### Crystals of space group P4/mmm: mean nearest-neighbour distance, Poisson's ratio, elastic constant C44 and elastic constant C12

Listed below are 6 crystals of space group P4/mmm with their mean nearest-neighbour distance, Poisson's ratio, elastic constant C44 and elastic constant C12, as obtained from PBE calculations in VASP 6.6.1.

| crystal | mean nearest-neighbour distance (Å) | Poisson's ratio | C44 (GPa) | C12 (GPa) |
|---|---|---|---|---|
| TiNiSi2 | 2.60 | 0.3698 | 42.25 | 161.9 |
| SrHf2SnO6 | 2.24 | 0.2703 | 71.00 | 83.1 |
| KLaHf2O6 | 2.22 | 0.2641 | 75.95 | 69.5 |
| NaLaSbI | 3.24 | 0.2666 | 11.17 | 36.4 |
| Sc2PI3 | 2.83 | 0.2510 | 16.04 | 23.9 |
| LiHgO | 2.19 | 0.3138 | 17.77 | 9.4 |

The table shows a tendency for the mean nearest-neighbour distance to be smaller in crystals whose elastic constant C44 is higher. Against the trend, SrHf2SnO6, although its elastic constant C44 (71.00 GPa) is higher than that of LiHgO (17.77 GPa), has a mean nearest-neighbour distance of 2.24 Å, which is larger than the 2.19 Å of LiHgO. LiHgO has the smallest mean nearest-neighbour distance in the table, at 2.19 Å. The largest mean nearest-neighbour distance, 3.24 Å, is found for NaLaSbI.